For 11 cadmium-doped crystals that contain oxygen, the substitution energy and maximum gap near the Fermi level were calculated with PBEsol, using GPAW 26.7.0, and are collected in the following table.

```
crystal    crystal structure                                                                defect  substitution energy (eV)  max. gap near the Fermi level (eV)
Sc2Si2O7               Fd-3m                                            Cd-doped, cell of 44 atoms                       8.1                                3.71
Al3InO6                   R3                                            Cd-doped, cell of 40 atoms                       3.0                                3.45
TaNbAl2O8                 Cm                                            Cd-doped, cell of 36 atoms                       7.5                                3.08
NaScO2                  R-3m  Cd-doped, +4.5% biaxial strain in the (0001) plane, cell of 28 atoms                       3.2                                2.71
AlInO3                   R32                                            Cd-doped, cell of 40 atoms                       2.8                                2.28
AlCuO2                  R-3m                                            Cd-doped, cell of 28 atoms                       6.3                                1.87
KNbO3                    R3m                                            Cd-doped, cell of 35 atoms                       3.4                                1.75
ScInCu2O4               P2/m                                            Cd-doped, cell of 32 atoms                       1.7                                1.67
Ba2CuClO2               R-3m                                            Cd-doped, cell of 24 atoms                       1.4                                1.30
Zn4GeSnO8              F-43m                                            Cd-doped, cell of 28 atoms                       1.1                                0.76
AlFeBi2O6                 R3                                            Cd-doped, cell of 40 atoms                       1.3                                0.54
```

Where the substitution energy is higher, the maximum gap near the Fermi level is mostly larger too. Against this tendency, Cd-doped AlCuO2 has a higher substitution energy than Cd-doped Al3InO6 (6.3 eV against 3.0 eV) and still a smaller maximum gap near the Fermi level (1.87 eV against 3.45 eV). The maximum gap near the Fermi level ranges from 0.54 eV for Cd-doped AlFeBi2O6 to 3.71 eV for Cd-doped Sc2Si2O7.

Neutral defects were assumed throughout, with energies referred to exchange of atoms with the pure elements.